## Point defects in crystals that contain tin, computed distance to the site's neighbours, change in volume per atom and substitution energy

This table holds distance to the site's neighbours, change in volume per atom and substitution energy for 10 point defects in crystals that contain tin, all calculated in MACE at the MACE-MPA-0+D3(BJ) level.

\begin{tabular}{lrrrrr}
\hline
crystal & crystal structure & defect & mean distance to neighbours (Å) & change in volume (\%) & substitution energy (eV) \\
\hline
GeSnN2 & Ima2 & Al-doped, cell of 32 atoms & 1.94 & -0.5 & -1.3 \\
Zn4SiSnO8 & I-4 & Li-doped, cell of 28 atoms & 1.97 & -1.0 & -0.2 \\
ZrHfSnS6 & P3m1 & La-doped, cell of 36 atoms & 2.75 & 2.1 & 0.9 \\
Sn2SeS3 & Imm2 & As-doped, cell of 24 atoms & 2.67 & 0.1 & 1.4 \\
HfSn2SeS5 & P3m1 & P-doped, cell of 36 atoms & 2.55 & -0.5 & 1.6 \\
TiSnSe4 & P3m1 & Bi-doped, cell of 24 atoms & 2.83 & 3.5 & 2.5 \\
Cu2ZnSnS4 & I-4 & P-doped, cell of 32 atoms & 2.41 & 0.2 & 2.9 \\
Mg2SiSnN4 & C2 & Ga-doped, cell of 32 atoms & 1.95 & 2.2 & 3.3 \\
GeSnO4 & P2/c & H-doped, cell of 24 atoms & 2.09 & 1.5 & 3.6 \\
SnO2 & Pbcn & As-doped, cell of 24 atoms & 2.41 & 7.4 & 6.5 \\
\hline
\end{tabular}

A higher substitution energy generally goes with a larger change in volume per atom, though not in every case. The tendency does not hold for H-doped GeSnO4 and Bi-doped TiSnSe4. Despite a higher substitution energy (3.6 eV against 2.5 eV), H-doped GeSnO4 has a smaller change in volume per atom, 1.5 % against 3.5 %. Of all entries, As-doped SnO2 shows the highest substitution energy (6.5 eV) and Al-doped GeSnN2 the lowest (−1.3 eV). The defect energies are for neutral defects, with atoms exchanged with the pure elements.